### Crystals of space group P1 that contain selenium: shear modulus, Debye temperature, lattice parameter b and longitudinal speed of sound

We calculated the shear modulus, Debye temperature, lattice parameter b and longitudinal speed of sound of 8 crystals of space group P1 that contain selenium with SevenNet-0. The calculations used SevenNet. The table gives the results.

| crystal | shear modulus (GPa) | elastic Debye temperature (K) | b (Å) | longitudinal speed of sound (km/s) |
|---|---|---|---|---|
| Al3GaTe2Se2S2 | 13.26 | 205.37 | 7.370 | 3.191 |
| Ge3Se4O2 | 12.23 | 193.94 | 6.076 | 3.107 |
| Ge3Se5O | 11.77 | 183.07 | 6.290 | 3.069 |
| Li2SeC2SN2 | 3.51 | 174.48 | 8.611 | 3.143 |
| Cd4TeSeS2 | 11.66 | 164.81 | 7.559 | 3.361 |
| Si2GeSn3Se12 | 8.10 | 145.29 | 7.538 | 2.564 |
| Cs4GaB3Se12 | 3.37 | 95.61 | 7.864 | 1.858 |
| Cs4Ga3BSe12 | 2.27 | 77.07 | 8.028 | 1.762 |

The lattice parameter b is largest for Li2SeC2SN2, at 8.611 Å, and smallest for Ge3Se4O2, at 6.076 Å. In most cases, a higher shear modulus goes with a smaller lattice parameter b. Compare Al3GaTe2Se2S2 with Ge3Se4O2. The shear modulus of Al3GaTe2Se2S2 is higher, at 13.26 GPa against 12.23 GPa. But its lattice parameter b is larger, at 7.370 Å against 6.076 Å. For the 3 crystals that contain germanium, the lattice parameter b averages 6.635 Å. The remaining crystals average 7.886 Å. Ge3Se5O and Cd4TeSeS2 nearly match in shear modulus: 11.77 GPa against 11.66 GPa. In lattice parameter b they do not: 6.290 Å against 7.559 Å.